**Crystals of the WC type: Fermi velocity and density of states near the Fermi level**

For 11 crystals of the WC type, Fermi velocity and density of states near the Fermi level were calculated with FLEUR MaX-R8.1 at the PW91 level, and the results are collected below. The crystal structures used here had been relaxed beforehand with PBEsol. The column of mean atomic masses follows from each formula and needs no calculation.

```
crystal  mean Fermi velocity (×10⁵ m/s)  mean atomic mass (u)  DOS within 0.2 eV of the Fermi level (states/eV per atom)
CoMo                               3.63                  77.4                                                        1.1
TaC                                3.75                  96.5                                                        0.8
RhMo                               4.88                  99.4                                                        0.9
RuMo                               5.16                  98.5                                                        0.9
MoSb                               5.34                 108.9                                                        0.5
MoC                                5.68                  54.0                                                        0.2
PtMo                               5.72                 145.5                                                        0.8
MoP                                6.27                  63.5                                                        0.4
MoN                                6.37                  55.0                                                        0.5
WP                                 6.85                 107.4                                                        0.4
WN                                 7.15                  98.9                                                        0.5
```

Among these crystals, WN has the highest Fermi velocity (7.15 ×10⁵ m/s) and CoMo the lowest (3.63 ×10⁵ m/s). As a rule, a higher density of states near the Fermi level goes along with a lower Fermi velocity in this table. The trend does not hold for WN and MoC. Although WN has the higher density of states near the Fermi level (0.5 states/eV per atom against 0.2 states/eV per atom), its Fermi velocity is higher: 7.15 ×10⁵ m/s against 5.68 ×10⁵ m/s.